For 17 crystals of space group P4/mmm I computed the volume per atom and density with PBE in the unnamed code, and the results are collected in the table below. The mean atomic mass given in the table is derived from the formula alone.

| crystal | mean atomic mass (u) | volume per atom (Å³) | density (g/cm³) |
|---|---|---|---|
| AlIn3Sb2 | 102 | 33.29 | 5.1 |
| NaInTe | 88 | 44.24 | 3.3 |
| MoSi7 | 37 | 14.32 | 4.2 |
| TiMoSe4 | 77 | 23.66 | 5.4 |
| Ta5Si | 155 | 17.38 | 14.9 |
| SiCl | 32 | 19.50 | 2.7 |
| GeP2S4 | 38 | 17.87 | 3.5 |
| KMgF3 | 24 | 13.34 | 3.0 |
| Al3BP2 | 26 | 27.16 | 1.6 |
| BeS4 | 27 | 17.13 | 2.7 |
| Sn2Bi2S | 137 | 49.77 | 4.6 |
| MgZrH4 | 20 | 8.88 | 3.7 |
| In5Sb | 116 | 27.82 | 6.9 |
| HfW | 181 | 18.78 | 16.0 |
| Rb | 85 | 104.94 | 1.4 |
| Cu5Sn | 73 | 14.12 | 8.6 |
| PdPt2 | 166 | 22.36 | 12.3 |

As a rough rule in this table, the mean atomic mass is higher for crystals whose density is higher, although not every pair follows it. The trend breaks for MgZrH4 relative to Rb, where a higher density (3.7 g/cm³ rather than 1.4 g/cm³) comes with a mean atomic mass that is lower, namely 20 u rather than 85 u. The reason Rb ends up less dense than MgZrH4 despite its heavier atoms is that each atom occupies more space, 104.94 Å³ compared with 8.88 Å³. Density is the mean atomic mass over the volume per atom, so the extra volume outweighs the extra mass. Cu5Sn versus Sn2Bi2S breaks the pattern too. Although Cu5Sn is the one with the higher density (8.6 g/cm³, where Sn2Bi2S has 4.6 g/cm³), its mean atomic mass is lower, with 73 u for Cu5Sn compared with 137 u for Sn2Bi2S. Compared with Cu5Sn, the crystal Sn2Bi2S has heavier atoms, yet it is less dense. This comes down to volume: Sn2Bi2S has 49.77 Å³ per atom and Cu5Sn has 14.12 Å³, and because density is mean atomic mass divided by volume per atom, the larger volume more than makes up for the heavier atoms. Of all the entries, HfW shows the highest density (16.0 g/cm³) and Rb the lowest (1.4 g/cm³).